The following table holds calculated values. It gives the mean nearest-neighbour distance and surface energy for 9 films with (11-20) faces. The calculations used SevenNet-0+D3(BJ) in SevenNet 0.13.0.

\begin{tabular}{lrrrr}
\hline
crystal & crystal structure & film & mean nearest-neighbour distance (Å) & surface energy (J/m²) \\
\hline
KBrO3(11-20) & R3m & 14.8 Å & 1.909 & 0.3 \\
ZnCdTe2(11-20) & P3m1 & 8.8 Å & 2.665 & 0.3 \\
AlGa2Sb3(11-20) & P3m1 & 4.3 Å & 2.632 & 0.5 \\
AlGa3Sb2As2(11-20) & P3m1 & 10.5 Å & 2.500 & 0.6 \\
Al5As2P3(11-20) & R3m & 5.9 Å & 2.350 & 1.0 \\
InCuO2(11-20) & P6\_3/mmc & 4.9 Å & 1.894 & 1.0 \\
MgSnN2(11-20) & P3m1 & 3.5 Å & 1.973 & 1.4 \\
AlGaO3(11-20) & R3c & 7.3 Å & 1.852 & 1.8 \\
ZnSiN2(11-20) & R-3m & 8.5 Å & 1.854 & 2.2 \\
\hline
\end{tabular}

No crystal in the table has a mean nearest-neighbour distance above that of ZnCdTe2(11-20), which is 2.665 Å. None has a mean nearest-neighbour distance below that of AlGaO3(11-20), which is 1.852 Å. As a rule, a higher surface energy goes with a smaller mean nearest-neighbour distance in this table. AlGa3Sb2As2(11-20) and KBrO3(11-20) form an exception. AlGa3Sb2As2(11-20) has the higher surface energy of the two, with 0.6 J/m² against 0.3 J/m². Its mean nearest-neighbour distance, however, is larger, with 2.500 Å against 1.909 Å.